This table gives calculated longitudinal speed of sound and elastic constant C44 of 11 crystals that contain oxygen. The calculations were done with SevenNet-0 in SevenNet.

| crystal | structure | longitudinal speed of sound (km/s) | C44 (GPa) |
|---|---|---|---|
| La5YO9 | R3 | 4.84 | 47.8 |
| Rb2Sn2O5 | P4/mmm | 4.89 | 32.5 |
| Mg3SeO2 | P-3m1 | 6.81 | 61.9 |
| NaLaZr2O6 | P4/mmm | 7.08 | 52.1 |
| AlInGeSnO6 | R3 | 5.54 | 33.2 |
| Mg2Zn3O5 | I-4m2 | 6.36 | 67.1 |
| Sc2FeBiO6 | R3 | 6.07 | 58.1 |
| Sr2TiNbO6 | P4/mmm | 7.17 | 67.2 |
| CaSnO3 | cubic perovskite | 7.20 | 74.4 |
| NaInO | P4/mmm | 3.98 | 21.3 |
| Sn2Sb2O7 | Fd-3m | 6.16 | 60.3 |

No crystal in the table exceeds the longitudinal speed of sound of CaSnO3, 7.20 km/s, and none falls below that of NaInO, 3.98 km/s. For most crystals, the higher the longitudinal speed of sound, the higher the elastic constant C44. The trend does not always hold. NaLaZr2O6 has a higher longitudinal speed of sound than Mg2Zn3O5 (7.08 km/s against 6.36 km/s), yet its elastic constant C44 is lower: 52.1 GPa compared with 67.1 GPa. Similar longitudinal speed of sound does not mean similar elastic constant C44: NaLaZr2O6 and CaSnO3 have longitudinal speeds of sound of 7.08 km/s and 7.20 km/s, yet elastic constants C44 of 52.1 GPa and 74.4 GPa.